## Crystals of four elements compared by formation energy, transverse speed of sound, shear modulus and volume per atom

I run SevenNet-l3i5 calculations in SevenNet for 9 crystals of four elements, and the table shows the resulting formation energy, transverse speed of sound, shear modulus and volume per atom.

| crystal | formation energy (eV/atom) | transverse speed of sound (km/s) | shear modulus (GPa) | volume per atom (Å³) |
|---|---|---|---|---|
| La4Se3SO2 (Pmc2_1) | -2.606 | 1.80 | 18.21 | 25.36 |
| Al2Ga2GeO8 (Cm) | -2.245 | 4.14 | 80.13 | 10.76 |
| ZrHfTiN3 (Imm2) | -1.728 | 3.79 | 126.83 | 11.26 |
| Y4SbAsS3 (P-6m2) | -1.505 | 2.03 | 18.41 | 26.72 |
| Al7Co3Ni2Pt2 (P2/m) | -0.748 | 2.21 | 39.91 | 12.65 |
| Zn2Cd2SeS3 (P3m1) | -0.667 | 1.94 | 17.26 | 23.98 |
| AlGaCoPd (P4mm) | -0.600 | 2.12 | 36.49 | 13.40 |
| Sc2AlGaAs4 (Amm2) | -0.566 | 1.32 | 6.61 | 26.57 |
| ZrSi3Ge2C2 (Pm) | -0.001 | 2.41 | 25.05 | 16.53 |

ZrHfTiN3 has the highest shear modulus in the table, 126.83 GPa, and Sc2AlGaAs4 the lowest, 6.61 GPa. The transverse speed of sound and the shear modulus mostly go together. A higher transverse speed of sound usually comes with a higher shear modulus. Against this tendency, Al2Ga2GeO8 has a higher transverse speed of sound than ZrHfTiN3 (4.14 km/s against 3.79 km/s) and yet a lower shear modulus (80.13 GPa against 126.83 GPa). The crystals that contain sulfur (3 of them) have a mean shear modulus of 17.96 GPa, the others one of 52.50 GPa.

This kind of calculation leaves open whether each of these crystals can be made, and a few of them exist only on paper.